Below you will find 8 crystals that contain aluminium. Their band gaps were computed with HSE06 in the unnamed plane-wave code. The geometries come from an earlier relaxation with r2SCAN. The mean atomic mass in the table is not a calculated result. It follows directly from the formula.

| crystal | structure | band gap (eV) | mean atomic mass (u) |
|---|---|---|---|
| AlGa4As5 | R3m | 1.5 | 68.05 |
| Al2CO | P-6m2 | 3.0 | 20.49 |
| Nb3AlCu2 | P4/mmm | 0.0 | 72.13 |
| Zr2AlRh4Sb | R-3m | 0.0 | 92.85 |
| TaAl5Rh4 | P4/mmm | 0.0 | 72.75 |
| Y6Al2O | Fm-3m | 0.0 | 67.04 |
| Al2SbAs | Pmn2_1 | 1.4 | 62.66 |
| AlBAs2 | R3m | 1.2 | 46.91 |

Crystals with a larger band gap tend to have a lower mean atomic mass, though not in every case. The tendency does not hold for AlGa4As5 and AlBAs2. The band gap of AlGa4As5 is 1.5 eV and that of AlBAs2 is 1.2 eV, but the mean atomic mass of AlGa4As5 (68.05 u) is higher than that of AlBAs2 (46.91 u).